For 16 crystals that contain sodium, the table gives bulk modulus and band gap. The values come from PBEsol calculations that I run in VASP 6.6.1.

```
crystal                    bulk modulus (GPa)  band gap (eV)
NaCoO2 (R-3m)                           152.1          0.824
NaMgF3 (cubic perovskite)                76.5          6.005
NaSn3 (Cu3Au type)                       44.2          0.000
NaAuSe (P4/nmm)                          43.5          0.000
NaAlSi (P4/nmm)                          42.2          0.000
NaGa2 (I4/mmm)                           37.1          0.000
NaLiCu2Se2 (P4mm)                        36.9          0.311
Na2ZnSnSe3S (Cm)                         33.9          0.234
NaHgSb (P4/nmm)                          29.5          0.000
NaLiBr2 (P4/mmm)                         24.6          4.370
Na3Sb (I4/mmm)                           23.4          0.504
Na2IF (P4/mmm)                           21.2          3.965
K7NaS4 (P-43m)                           20.9          2.269
Na4I3F (Pm-3m)                           18.5          3.695
Na2Zn (I4/mcm)                           17.7          0.000
K3Na (Fm-3m)                              4.3          0.000
```

The mean band gap is 4.555 eV among the crystals that contain fluorine (there are 3) and 0.655 eV among the others. In this table, the bulk modulus does not follow the band gap in any clear way.